The following table reports calculated band gaps for 7 crystals with the cubic perovskite structure, obtained with HSE06+SOC in the unnamed plane-wave code. The mean atomic mass listed in the table is not a calculated quantity but follows directly from the chemical formula.

| crystal | mean atomic mass (u) | band gap (eV) |
|---|---|---|
| LaAlO3 | 43 | 4.81 |
| CsPbF3 | 79 | 2.52 |
| CsPbCl3 | 89 | 1.31 |
| CsCdCl3 | 70 | 3.18 |
| RbZnF3 | 42 | 6.31 |
| BaZrO3 | 55 | 4.69 |
| CsPbI3 | 144 | 0.44 |

Sorting the crystals by mean atomic mass gives exactly the reverse of their order by band gap, without exception.